**Effective hole mass and effective electron mass of crystals that contain germanium**

For 12 crystals that contain germanium, the effective hole mass and effective electron mass were calculated with PBE in VASP and are given in the table.

\begin{tabular}{lrrr}
\hline
crystal & structure & hole mass (mₑ) & electron mass (mₑ) \\
\hline
Ti3GeO8 & Pmmm & 2.180 & 0.576 \\
Zr6SiGeO16 & C2 & 2.142 & 1.598 \\
HfSi2GeO8 & R3m & 1.786 & 0.624 \\
ZrGe2O6 & Immm & 1.636 & 0.233 \\
Mg4Ti2SiGeO12 & R3 & 1.628 & 1.504 \\
Si6GeSnO16 & C2/m & 1.341 & 0.410 \\
Ti3Pt3SiGe2 & C222\_1 & 0.679 & 0.556 \\
Si3Ge & Cm & 0.260 & 0.247 \\
Ge3PbSe3S & R3m & 0.253 & 0.408 \\
Si9Ge5 & Cm & 0.165 & 0.261 \\
GeSnS2 & R3m & 0.164 & 0.218 \\
Si7Ge3 & R3m & 0.157 & 0.283 \\
\hline
\end{tabular}

Effective electron mass ranges from 0.218 mₑ for GeSnS2 to 1.598 mₑ for Zr6SiGeO16. Effective hole mass and effective electron mass tend to rise together in this table. ZrGe2O6 goes against this: its effective hole mass is larger than that of Ge3PbSe3S (1.636 mₑ against 0.253 mₑ), yet its effective electron mass is smaller (0.233 mₑ against 0.408 mₑ).

Calculations of this kind do not show whether all of these crystals can be made. Some exist only on paper.